# Mean nearest-neighbour distance and density of states near the Fermi level of crystals that contain germanium

For 13 crystals that contain germanium I computed mean nearest-neighbour distance and density of states near the Fermi level at the r2SCAN level in VASP. The table gives the values. I did not calculate the mean atomic mass. It is taken from the formula of each crystal.

```
crystal	mean atomic mass (u)	mean nearest-neighbour distance (Å)	DOS within 0.2 eV of the Fermi level (states/eV per atom)
Si3Ge3SnC (P3m1)	54.11	2.242	0.04
LiGa2Ge (Heusler)	54.75	2.838	0.57
Ti3MoSi2Ge2 (Pmm2)	55.12	2.635	0.46
Ge3C (P3m1)	57.48	2.133	0.13
CoRuSiGe (P4mm)	65.18	2.367	0.57
ZrSiGe2 (P-4m2)	66.14	2.490	0.37
InNi2Ge (Heusler)	76.21	2.623	0.36
Pd2SiGe (Pmma)	78.39	2.513	0.23
Cd2Ge2I3N3 (R3)	79.28	2.299	0.22
GeSn2C (Cm)	80.52	2.318	0.06
BaTiGe (P4/nmm)	85.94	2.897	1.21
CoPd3Ge2 (Amm2)	87.24	2.514	0.53
HfSiGe2 (P-4m2)	87.96	2.479	0.29
```

The mean nearest-neighbour distance and the density of states near the Fermi level tend to rise together: a larger mean nearest-neighbour distance usually comes with a higher density of states near the Fermi level. InNi2Ge and CoRuSiGe are an exception. InNi2Ge has the larger mean nearest-neighbour distance (2.623 Å against 2.367 Å). Yet its density of states near the Fermi level is lower, at 0.36 states/eV per atom against 0.57 states/eV per atom. Of all the crystals, BaTiGe has the largest mean nearest-neighbour distance, at 2.897 Å, and Ge3C has the smallest, at 2.133 Å.